### Shear modulus, Debye temperature and band gap in crystals of space group Cmc2_1 from calculations

This table lists the shear modulus, Debye temperature and band gap of 10 crystals of space group Cmc2_1. The values were calculated with PBE in the unnamed code.

```json
[
  {"crystal": "Si2N2O", "shear modulus (GPa)": 94, "elastic Debye temperature (K)": 838.69, "band gap (eV)": 4.906},
  {"crystal": "In3BN4", "shear modulus (GPa)": 65, "elastic Debye temperature (K)": 442.99, "band gap (eV)": 0.219},
  {"crystal": "Ge2N2O", "shear modulus (GPa)": 59, "elastic Debye temperature (K)": 497.79, "band gap (eV)": 2.549},
  {"crystal": "ScIn2N3", "shear modulus (GPa)": 49, "elastic Debye temperature (K)": 393.70, "band gap (eV)": 0.997},
  {"crystal": "Sr2YInTe5", "shear modulus (GPa)": 16, "elastic Debye temperature (K)": 173.75, "band gap (eV)": 0.866},
  {"crystal": "Al2InN3", "shear modulus (GPa)": 95, "elastic Debye temperature (K)": 640.47, "band gap (eV)": 2.160},
  {"crystal": "B3PN2", "shear modulus (GPa)": 251, "elastic Debye temperature (K)": 1448.36, "band gap (eV)": 3.064},
  {"crystal": "Ag2CS3", "shear modulus (GPa)": 9, "elastic Debye temperature (K)": 174.36, "band gap (eV)": 0.260},
  {"crystal": "AlIn2N3", "shear modulus (GPa)": 68, "elastic Debye temperature (K)": 467.37, "band gap (eV)": 0.508},
  {"crystal": "B3P2N", "shear modulus (GPa)": 195, "elastic Debye temperature (K)": 1214.83, "band gap (eV)": 1.695}
]
```

- The table spans values of the Debye temperature from 173.75 K to 1448.36 K. The top value is found for B3PN2. The bottom value is found for Sr2YInTe5.
- Crystals with a higher Debye temperature tend to have a higher shear modulus as well. This is a general trend and not a strict rule.
- The trend does not hold for Si2N2O and Al2InN3. Si2N2O has a Debye temperature of 838.69 K, while Al2InN3 has 640.47 K. However, Si2N2O has a shear modulus of 94 GPa, which is lower than the 95 GPa of Al2InN3.

PBE tends to give band gaps below the measured values.